# Volume per atom, formation energy, band gap and effective electron mass of crystals of four elements from calculation

For 17 crystals of four elements, the following table gives the volume per atom, formation energy, band gap and effective electron mass. These values come from calculations with r2SCAN+D3(BJ)-ATM, carried out in the unnamed plane-wave code.

| crystal | structure | volume per atom (Å³) | formation energy (eV/atom) | band gap (eV) | electron mass (mₑ) |
|---|---|---|---|---|---|
| SbI3ClF7 | P1 | 24.31 | -1.6272 | 2.0 | 4.10 |
| Ti2SiGeO8 | I-4m2 | 10.02 | -2.7559 | 3.1 | 3.60 |
| LaTaGe2O8 | I-4m2 | 12.60 | -2.5068 | 3.6 | 2.19 |
| Sc2SiGeO7 | Cm | 11.90 | -3.1307 | 5.1 | 2.16 |
| LaLuSc2O6 | R3 | 12.95 | -3.8449 | 4.9 | 1.78 |
| SbI3Cl5F3 | P1 | 30.33 | -1.0587 | 1.9 | 1.75 |
| KLaHf2O6 | P4/mmm | 13.76 | -3.5796 | 4.0 | 1.13 |
| BaTiAl2O6 | R32 | 10.69 | -2.9760 | 1.9 | 1.08 |
| LiTa2AgO6 | R3 | 11.45 | -2.5781 | 2.8 | 1.04 |
| Sr2HfGeO6 | Fm-3m | 12.25 | -3.1299 | 5.4 | 0.89 |
| Ca2PH3O6 | P-62m | 10.29 | -2.1436 | 2.0 | 0.58 |
| As2SeSBr2 | P2_1/m | 25.20 | -0.3984 | 1.4 | 0.37 |
| SrAlGaSe4 | P4/nbm | 26.56 | -1.3519 | 2.3 | 0.33 |
| Mg2Zn2CdO5 | Imm2 | 12.52 | -2.0217 | 1.3 | 0.28 |
| Mg2Zn3CdO6 | P31m | 12.34 | -1.9788 | 1.8 | 0.25 |
| LaAgSeO | P3m1 | 23.38 | -1.8332 | 0.3 | 0.18 |
| Na2LiCuTe2 | P-6m2 | 23.51 | -0.8517 | 1.2 | 0.13 |

The band gap ranges from 0.3 eV for LaAgSeO up to 5.4 eV for Sr2HfGeO6, so these two crystals mark the smallest and the largest band gap in the table. A general trend links the two properties, in that a larger band gap usually comes with a lower formation energy. SrAlGaSe4 and Mg2Zn2CdO5 run against this tendency. SrAlGaSe4 has the larger band gap (2.3 eV against 1.3 eV), while its formation energy of -1.3519 eV/atom is higher than the -2.0217 eV/atom of Mg2Zn2CdO5. A further exception is LaTaGe2O8: its band gap of 3.6 eV is larger than the 1.9 eV of BaTiAl2O6, yet its formation energy, -2.5068 eV/atom, is higher than that of BaTiAl2O6, -2.9760 eV/atom. A mean band gap of 4.3 eV is found for the 4 crystals that contain germanium, against 2.1 eV for all the rest.